### Density, shear modulus and transverse speed of sound across crystals of space group Fm-3m

The values below are calculated with PBEsol in the unnamed code and cover the density, shear modulus and transverse speed of sound of 13 crystals of space group Fm-3m.

| crystal | density (g/cm³) | shear modulus (GPa) | transverse speed of sound (km/s) |
|---|---|---|---|
| KBaV2O6 | 5.50 | 126.2 | 4.790 |
| SrCaZr2O6 | 4.84 | 91.0 | 4.336 |
| BaSrMn2O6 | 6.34 | 115.5 | 4.267 |
| Ti6AlSnC2 | 5.24 | 82.4 | 3.965 |
| Ba2ZrPdO6 | 7.02 | 96.6 | 3.711 |
| Ca6SiSnN2 | 3.13 | 39.6 | 3.557 |
| Ba2InOsO6 | 8.15 | 81.1 | 3.154 |
| TiPd7 | 11.32 | 73.4 | 2.546 |
| LiPt7 | 19.57 | 95.6 | 2.211 |
| AgPt7 | 20.20 | 82.2 | 2.017 |
| YCd3 | 8.09 | 26.7 | 1.816 |
| Pt7Sb | 19.72 | 42.6 | 1.470 |
| Rb2SnCl6 | 3.24 | 6.9 | 1.458 |

The transverse speed of sound and the shear modulus follow a common tendency, with a higher transverse speed of sound generally going with a higher shear modulus. The tendency does not hold for Ca6SiSnN2 and AgPt7. With a transverse speed of sound of 3.557 km/s, Ca6SiSnN2 exceeds AgPt7 (2.017 km/s) in this respect, but its shear modulus of 39.6 GPa is lower than that of AgPt7, which is 82.2 GPa. With 126.2 GPa, KBaV2O6 tops the table in shear modulus, and Rb2SnCl6 comes last with 6.9 GPa.